Electron affinity, minimum direct gap, ionisation energy and layer spacing of sheets that contain tellurium

This table lists the electron affinity, minimum direct gap, ionisation energy and layer spacing of 7 sheets that contain tellurium. We calculate all values with rev-vdW-DF2 in CP2K.

```
crystal,form,electron affinity (eV),minimum direct gap (eV),ionisation energy (eV),layer spacing (Å)
Bi2TeSe2,3 layers,5.357,0.54,5.893,9.7881
SnSb2Te4,2 layers,4.388,0.38,4.766,14.0623
WMoTe4,3 layers,3.926,0.95,4.833,7.1484
WTe2,"turned 180°, Te over Te",3.765,1.04,4.802,7.8140
MoTe2,2 layers,3.967,1.00,4.928,7.1379
WTeSe,4 layers,3.362,0.70,3.564,6.7773
BiSbTe3,3 layers,4.707,0.38,5.084,10.3667
```

Crystals with a larger minimum direct gap mostly have a smaller layer spacing. WTe2 breaks the pattern relative to WTeSe. Its minimum direct gap is larger (1.04 eV against 0.70 eV), while its layer spacing is larger (7.8140 Å against 6.7773 Å). Averaged over the 3 crystals that contain tungsten, the minimum direct gap comes to 0.90 eV. The other crystals give a mean of 0.57 eV.